# Computed mean nearest-neighbour distance, formation energy and density for a set of crystals of space group C2/m that contain sulfur

For 18 crystals of space group C2/m that contain sulfur, the mean nearest-neighbour distance, formation energy and density were calculated with MACE-MPA-0, using MACE. The table collects the results. The column of mean atomic masses is derived from the formulas rather than computed.

```
crystal	mean nearest-neighbour distance (Å)	formation energy (eV/atom)	mean atomic mass (u)	density (g/cm³)
Mg6Si2SO	2.3331	-0.68	25.0	2.22
Sr2Sb2S3O2	2.3504	-1.60	60.8	4.47
Sr2ZrHfS4O2	2.3945	-2.29	60.5	4.95
TiPt2SnS8	2.4313	-0.54	67.8	5.27
TiMo2SnS8	2.4508	-0.67	51.2	4.13
Cr2FeSe2S2	2.4653	-0.46	54.6	5.08
TiSn3Te4S4	2.6472	-0.43	86.9	5.07
CdBiS2I	2.6870	-0.52	102.5	5.99
ZnTl2SnS4	2.6886	-0.44	90.1	6.18
Mg6Se5S	2.6973	-1.27	47.7	3.91
Ge5Se3S2	2.7556	-0.21	66.4	5.08
Cd2SeS	2.7592	-0.50	84.0	6.25
Ge4Te2SeS	2.8215	-0.14	82.1	5.65
Pb5SeS4	3.0107	-0.55	124.3	7.41
Sn4Te2SeS	3.0284	-0.36	105.1	5.93
Pb4TeS3	3.0352	-0.49	131.6	7.47
Pb4TeSeS2	3.0606	-0.51	137.4	7.61
Pb4Te2SeS	3.1177	-0.49	149.4	7.75
```

As a rule, though not without exceptions, a higher mean atomic mass goes with a higher density in this table. The tendency does not hold for TiSn3Te4S4 and TiPt2SnS8. The mean atomic mass of TiSn3Te4S4 is higher (86.9 u against 67.8 u), but its density is lower (5.07 g/cm³ against 5.27 g/cm³). Although TiSn3Te4S4 has the heavier atoms, it is the less dense of the two. Its atoms take up more room, 28.5 Å³ against 21.3 Å³ for TiPt2SnS8, and that is the reason. Another exception: Sn4Te2SeS has a higher mean atomic mass than Cd2SeS (105.1 u against 84.0 u), yet its density is lower, 5.93 g/cm³ compared with 6.25 g/cm³. Sn4Te2SeS is less dense than Cd2SeS although its atoms are heavier. The reason is volume: each atom of Sn4Te2SeS takes up 29.5 Å³, against 22.3 Å³ for Cd2SeS. Density is mean atomic mass over volume per atom, so the extra room outweighs the extra mass. The density grows step by step along Ge4Te2SeS 5.65 g/cm³, Sn4Te2SeS 5.93 g/cm³, Pb4Te2SeS 7.75 g/cm³, where a single element moves down its group.